Calculated maximum gap near the Fermi level, change in volume per atom and distance to the site's neighbours of barium-doped crystals

The maximum gap near the Fermi level, change in volume per atom and distance to the site's neighbours of 9 barium-doped crystals are listed in the table below. All values were calculated with PBEsol in VASP 6.6.1.

| crystal | crystal structure | defect | max. gap near the Fermi level (eV) | change in volume (%) | mean distance to neighbours (Å) |
|---|---|---|---|---|---|
| Rb2PdCl6 | Fm-3m | Ba-doped, cell of 36 atoms | 1.18 | −2.82 | 3.33 |
| Mg2C3 | Pnnm | Ba-doped, cell of 30 atoms | 1.26 | 5.92 | 2.69 |
| Sr2PH | P3m1 | Ba-doped, cell of 36 atoms | 1.50 | 0.65 | 3.07 |
| Rb2PtCl6 | Fm-3m | Ba-doped, cell of 36 atoms | 1.65 | −2.69 | 3.35 |
| K3SbO4 | P2/c | Ba-doped, cell of 32 atoms | 1.68 | 3.34 | 2.67 |
| K2TaNbO6 | Fm-3m | Ba-doped, cell of 40 atoms | 1.90 | 0.82 | 2.81 |
| HfSiO4 | I4_1/amd | Ba-doped, cell of 48 atoms | 4.80 | 4.20 | 2.46 |
| KCl | rock salt | Ba-doped, cell of 32 atoms | 4.87 | 3.56 | 3.05 |
| NaF | rock salt | Ba-doped, cell of 32 atoms | 5.73 | 10.46 | 2.51 |

The distance to the site's neighbours is largest for Ba-doped Rb2PtCl6 (3.35 Å) and smallest for Ba-doped HfSiO4 (2.46 Å). Across the table, a larger distance to the site's neighbours mostly coincides with a smaller change in volume per atom.

Counter to the trend, Ba-doped Mg2C3 shows a change in volume per atom of 5.92 %, which is larger than the 3.34 % found for Ba-doped K3SbO4, even though Ba-doped Mg2C3 has the larger distance to the site's neighbours (2.69 Å against 2.67 Å). For the remaining crystals the mean distance to the site's neighbours is 2.70 Å, whereas for the 3 crystals that contain chlorine it is 3.24 Å.